The following table contains 15 films with (110) faces that contain cobalt. For each, the surface energy and work function were computed with r2SCAN in the unnamed plane-wave code.

```
crystal	crystal structure	film	surface energy (J/m²)	work function (eV)
TiCo2Hg(110)	Heusler	8.6 Å	1.7	4.58
Al5CoRu4(110)	P4/mmm	6.3 Å	2.4	4.79
AlCo(110)	CsCl type	8.0 Å	2.5	4.93
Al2CoNi(110)	P4/mmm	9.9 Å	2.0	4.88
ThGa4Co(110)	Cmcm	4.0 Å	1.3	3.87
Al2CoRu(110)	Heusler	8.3 Å	2.5	4.77
CoSi2(110)	fluorite	5.6 Å	1.9	4.97
CoGe(110)	C2/m	10.6 Å	1.7	4.83
TaAlCo2(110)	Heusler	4.2 Å	2.7	4.66
Al5Co4Ru(110)	P4/mmm	8.1 Å	2.4	4.86
CoMo2S4(110)	C2/m	9.2 Å	1.0	4.90
Ta8Co(110)	I4/mmm	20.3 Å	2.7	4.86
Al4GaCo5(110)	P4/mmm	8.0 Å	2.3	4.93
FeCo(110)	CsCl type	12.1 Å	2.7	4.93
VCoSi(110)	half-Heusler	3.8 Å	2.8	4.40
```

For the crystals listed, the work function gives no reliable indication of the surface energy. For CoGe(110) and Ta8Co(110), the work function values of 4.83 eV and 4.86 eV are nearly equal, whereas the surface energy values of 1.7 J/m² and 2.7 J/m² are not.